Summary of calculated Debye temperature, maximum zone-centre phonon frequency without LO shift, minimum optical phonon frequency and Young's modulus in crystals that contain nitrogen

This table covers 15 crystals that contain nitrogen. The Debye temperature, maximum zone-centre phonon frequency without LO shift, minimum optical phonon frequency and Young's modulus shown for each were computed with MACE-MPA-0+D3(BJ), and the runs were done in MACE.

| crystal | structure | elastic Debye temperature (K) | max. phonon at Γ, no LO shift (cm⁻¹) | min. optical phonon at Γ (cm⁻¹) | Young's modulus (GPa) |
|---|---|---|---|---|---|
| Ca2SiGeN4 | I-4 | 570 | 806 | 145.68 | 161.87 |
| Zr3Si3N8 | Pm | 308 | 792 | 55.19 | 55.43 |
| Sc5GaN6 | P-6m2 | 613 | 615 | 118.53 | 197.84 |
| Zr3Ge3N8 | Imm2 | 475 | 684 | 73.99 | 168.08 |
| Ge3Sn3N8 | Imm2 | 553 | 755 | 108.11 | 256.42 |
| Si3Ge3N8 | R3 | 764 | 902 | 167.69 | 303.26 |
| Y2AlInN4 | R3m | 544 | 589 | 83.60 | 232.33 |
| SiGe3Sn2N8 | C2 | 510 | 792 | 99.17 | 189.00 |
| Si3Pb3N8 | P-6 | 296 | 865 | -127.44 | 84.35 |
| Sr2SiGeN4 | I-4 | 528 | 848 | 129.48 | 187.12 |
| LaSc4InN6 | C2/m | 615 | 609 | 97.48 | 266.07 |
| Al4As2PN | I-4 | 430 | 558 | 112.55 | 105.81 |
| GaInAsN | Cm | 226 | 517 | 29.02 | 51.59 |
| Al2Ga6P7N | Pm | 411 | 486 | 80.63 | 108.65 |
| Ga2InN3 | Imm2 | 492 | 659 | 116.64 | 197.63 |

The minimum optical phonon frequency spans from -127.44 cm⁻¹ for Si3Pb3N8 to 167.69 cm⁻¹ for Si3Ge3N8. There is a tendency for the Debye temperature and the minimum optical phonon frequency to rise together, so a higher Debye temperature usually comes with a higher minimum optical phonon frequency.

The trend does not hold for LaSc4InN6 and Sr2SiGeN4. With 615 K against 528 K, LaSc4InN6 has the higher Debye temperature, and still its minimum optical phonon frequency, at 97.48 cm⁻¹, is lower than that of Sr2SiGeN4, at 129.48 cm⁻¹. Y2AlInN4 and Al4As2PN also go against the tendency. The Debye temperature of Y2AlInN4 is higher (544 K against 430 K), but its minimum optical phonon frequency (83.60 cm⁻¹) is lower than that of Al4As2PN (112.55 cm⁻¹). In the phonon table, a negative frequency stands for an imaginary one. Any such entry means the structure is not stable in this form.